### Crystals of space group Im-3m, with calculated lattice parameter a and density

The table listed the lattice parameter a and density of 12 crystals of space group Im-3m, calculated with PBEsol in the unnamed code. The mean atomic mass was not a calculated result. It followed directly from the chemical formula.

| crystal | a (Å) | mean atomic mass (u) | density (g/cm³) |
|---|---|---|---|
| Ba4ZrTi3O12 | 8.046 | 48.8 | 6.225 |
| Hf4Co7Ge6 | 7.747 | 91.9 | 11.161 |
| Na3W4O12 | 7.708 | 52.4 | 7.224 |
| La3LuAl4O12 | 7.485 | 44.6 | 7.060 |
| LiMg4B3N6 | 6.617 | 15.8 | 2.529 |
| NbW7 | 6.331 | 172.5 | 18.055 |
| W7Mo | 6.301 | 172.9 | 18.356 |
| W3Mo5 | 6.277 | 128.9 | 13.850 |
| Mn3AlIr4 | 5.993 | 120.1 | 14.819 |
| InNi4Ge3 | 5.953 | 70.9 | 8.932 |
| HfV3Co4 | 5.860 | 70.9 | 9.358 |
| Mn3AlNi4 | 5.732 | 53.3 | 7.522 |

W7Mo showed the highest density in the table (18.356 g/cm³), while the lowest density, 2.529 g/cm³, was found for LiMg4B3N6. A higher mean atomic mass mostly went together with a higher density. Compared with La3LuAl4O12, Ba4ZrTi3O12 had a higher mean atomic mass, 48.8 u against 44.6 u, but a lower density, 6.225 g/cm³ against 7.060 g/cm³, contrary to the tendency. Despite having heavier atoms, Ba4ZrTi3O12 was less dense than La3LuAl4O12. Each atom took up 13.020 Å³, against 10.486 Å³ for La3LuAl4O12, and this explained the result. Divided into the 4 crystals that contain tungsten and the remaining ones, the table gave mean values of density of 14.371 g/cm³ and 8.451 g/cm³. Calculations of this kind did not show whether all of these crystals can be made, and some of them exist only on paper.